# Crystals with the cubic perovskite structure that contain chlorine: density and lattice parameter a

For 12 crystals with the cubic perovskite structure that contain chlorine, the table gives the density and lattice parameter a as calculated with PBE using VASP 6.6.1.

```
crystal	density (g/cm³)	a (Å)
CsCdCl3	3.86	5.33
NaHgCl3	3.66	5.31
CsHgCl3	4.63	5.40
LiHgCl3	3.51	5.30
KCuCl3	3.03	4.86
KHgCl3	3.78	5.34
TlHgCl3	5.60	5.33
CsCaCl3	2.84	5.47
RbEuCl3	3.19	5.64
CsGeCl3	3.40	5.34
TlCdCl3	4.84	5.25
CsCuCl3	4.05	4.99
```

At 5.64 Å, the lattice parameter a of RbEuCl3 is the largest in the table. That of KCuCl3, at 4.86 Å, is the smallest. No clear link between the density and the lattice parameter a appears in these data.

PBE tends to give slightly larger volumes than measured. The resulting densities are slightly too low.